# Arsenic-doped crystals compared by maximum atomic spin moment and density of states near the Fermi level

The table covers 7 arsenic-doped crystals. For each one it lists the maximum atomic spin moment and density of states near the Fermi level, as calculated in VASP 6.6.1 with PBEsol.

```
crystal   crystal structure                      defect  max. spin moment of an atom (μB)  DOS within 0.4 eV of the Fermi level (states/eV per atom)
MnNiP                 P-62m  As-doped, cell of 27 atoms                              2.34                                                      0.651
LaMn2Ge2             I4/mmm  As-doped, cell of 25 atoms                              2.03                                                      0.667
ThCo2Si2             I4/mmm  As-doped, cell of 25 atoms                              0.60                                                      0.731
Fe2SiGe               P-6m2  As-doped, cell of 36 atoms                              1.21                                                      0.825
Fe3Sn                 Fm-3m  As-doped, cell of 32 atoms                              2.60                                                      0.855
FeCo              CsCl type  As-doped, cell of 32 atoms                              2.66                                                      0.904
MnTe2                  Pa-3  As-doped, cell of 24 atoms                              3.03                                                      0.941
```

Of all the crystals listed, As-doped MnTe2 has the highest density of states near the Fermi level (0.941 states/eV per atom) and As-doped MnNiP the lowest (0.651 states/eV per atom). In most cases, going to a crystal with a higher density of states near the Fermi level also brings a larger maximum atomic spin moment. The tendency does not hold everywhere. Take As-doped ThCo2Si2 and As-doped MnNiP: As-doped ThCo2Si2 has the higher density of states near the Fermi level, 0.731 states/eV per atom against 0.651 states/eV per atom, but its maximum atomic spin moment of 0.60 μB is smaller than the 2.34 μB of As-doped MnNiP. Averaged over the 3 crystals that contain iron, the density of states near the Fermi level is 0.861 states/eV per atom, compared with 0.748 states/eV per atom for the remaining ones.